The table below lists the density, formation energy and band gap of 11 crystals that contain yttrium. All values were calculated with r2SCAN in the unnamed plane-wave code.

| crystal | density (g/cm³) | formation energy (eV/atom) | band gap (eV) |
|---|---|---|---|
| LuYO3 (R-3c) | 7.437 | -3.69 | 3.684 |
| YAl2BiO6 (I-42m) | 7.165 | -2.91 | 3.227 |
| Y2GaInO6 (P-6m2) | 5.732 | -2.91 | 2.867 |
| RbYSeO (Pmm2) | 3.692 | -2.19 | 1.198 |
| Y2AlN3 (C2/m) | 5.250 | -1.48 | 1.048 |
| YScAlN3 (C2/c) | 4.836 | -1.64 | 0.961 |
| YScAlN3 (Imm2) | 4.839 | -1.64 | 0.960 |
| YScSn (I4/mmm) | 5.257 | -0.77 | 0.000 |
| Lu2Y2O (P4/mmm) | 7.706 | -1.17 | 0.000 |
| YScPb (I4/mmm) | 6.934 | -0.65 | 0.000 |
| YNbBe2Ge2 (P-3m1) | 6.148 | -0.54 | 0.000 |

In the present set, the band gap offers no clear indication of the density. A comparison of averages gives a mean density of 4.975 g/cm³ for the 3 crystals that contain nitrogen, against 6.259 g/cm³ for all other entries.